The table lists maximum shift of a host atom and outward shift of the neighbours for 18 silver vacancies. All values were calculated with PBEsol in VASP.

```
crystal	crystal structure	defect	max. shift of a host atom (Å)	mean outward shift of neighbours (Å)
Ag3O4	P2_1/c	Ag vacancy (site 2 of 2), cell of 27 atoms	0.32	0.211
AgAuF4	I4/mcm	Ag vacancy, cell of 23 atoms	0.25	0.180
Cs2RbAgF6	Fm-3m	Ag vacancy, cell of 39 atoms	0.50	0.142
InAgSe2	P4/nmm	Ag vacancy, cell of 31 atoms	0.19	0.123
BaAlAgH6	F-43m	Ag vacancy, cell of 35 atoms	0.15	0.117
Ag5Pb2O6	P-31m	Ag vacancy (6-fold site), cell of 25 atoms	0.09	0.086
AlAgO2	P6_3/mmc	Ag vacancy, cell of 31 atoms	0.05	0.029
YAgAu4	F-43m	Ag vacancy, cell of 23 atoms	0.01	0.000
LiAg2BrCl2	P3m1	Ag vacancy (next to 3 Br and 3 Cl), cell of 23 atoms	0.16	-0.004
Ag5Au	P-3m1	Ag vacancy (site 2 of 3), cell of 23 atoms	0.03	-0.014
LaAgSb2	P4/nmm	Ag vacancy, cell of 31 atoms	0.11	-0.031
MgAg3	I4/mmm	Ag vacancy (site 2 of 2), cell of 31 atoms	0.09	-0.033
Al3CoAg2	P3m1	Ag vacancy (next to 6 Ag, 3 Al and 3 Co), cell of 23 atoms	0.29	-0.076
ScAlAg2	Heusler	Ag vacancy, cell of 31 atoms	0.21	-0.094
In3Ag2	P-3m1	Ag vacancy, cell of 29 atoms	0.33	-0.103
Ag2S	Cmcm	Ag vacancy (3-fold site), −2.4% biaxial strain in the (001) plane, cell of 23 atoms	0.71	-0.126
InAgS2	I-42d	Ag vacancy, cell of 31 atoms	0.16	-0.147
GaCd2AgSe4	Pmn2_1	Ag vacancy, cell of 31 atoms	0.28	-0.181
```

No clear link between outward shift of the neighbours and maximum shift of a host atom appears here. The largest outward shift of the neighbours belongs to the Ag vacancy in Ag3O4 (0.211 Å). The smallest outward shift of the neighbours belongs to the Ag vacancy in GaCd2AgSe4 (-0.181 Å).